For 15 crystals that contain magnesium, the effective electron mass, minimum direct gap and formation energy given below were calculated at the PBE+D3(BJ) level using CP2K. Unlike the other columns, the mean atomic mass is determined by the formula alone.

| crystal | mean atomic mass (u) | electron mass (mₑ) | minimum direct gap (eV) | formation energy (eV/atom) |
|---|---|---|---|---|
| MgGeAs2 (I-42d) | 61.7 | 0.06 | 0.63 | -0.21 |
| MgPb5Te3Se3 (P3m1) | 140.0 | 0.35 | 1.07 | -0.39 |
| MgZn2Cd2Te5 (R3m) | 101.8 | 0.07 | 0.78 | -0.53 |
| MgZn2CdTe4 (Cm) | 97.2 | 0.09 | 1.10 | -0.55 |
| CaMg2Bi2 (P-3m1) | 101.3 | 0.04 | 0.60 | -0.56 |
| MgInSe2I (P2/m) | 84.8 | 0.14 | 0.77 | -0.66 |
| MgZn4Se4S (Imm2) | 63.4 | 0.12 | 1.48 | -0.81 |
| MgHgS2 (P-4m2) | 72.3 | 0.15 | 1.09 | -0.83 |
| MgZn2Cd2S5 (R3m) | 54.0 | 0.16 | 1.42 | -0.92 |
| Mg5TeSe2S2 (I-4m2) | 47.1 | 0.19 | 2.00 | -1.17 |
| MgZn2CdO4 (Cm) | 41.4 | 0.16 | 0.72 | -1.59 |
| MgCdSn2O6 (R3) | 47.0 | 0.20 | 1.55 | -1.71 |
| Mg2CdCl6 (C2/m) | 41.5 | 0.51 | 4.15 | -1.71 |
| Mg2ZnCl6 (C2/m) | 36.3 | 0.51 | 4.57 | -1.71 |
| MgB2F8 (P-3m1) | 18.0 | 0.66 | 8.07 | -2.96 |

A higher mean atomic mass is, for the most part, accompanied by a higher formation energy. The tendency does not hold for CaMg2Bi2 and MgGeAs2. Although CaMg2Bi2 has a higher mean atomic mass (101.3 u, against 61.7 u for MgGeAs2), its formation energy of -0.56 eV/atom is lower than the -0.21 eV/atom of MgGeAs2. The highest formation energy in the table belongs to MgGeAs2 (-0.21 eV/atom). The lowest belongs to MgB2F8 (-2.96 eV/atom).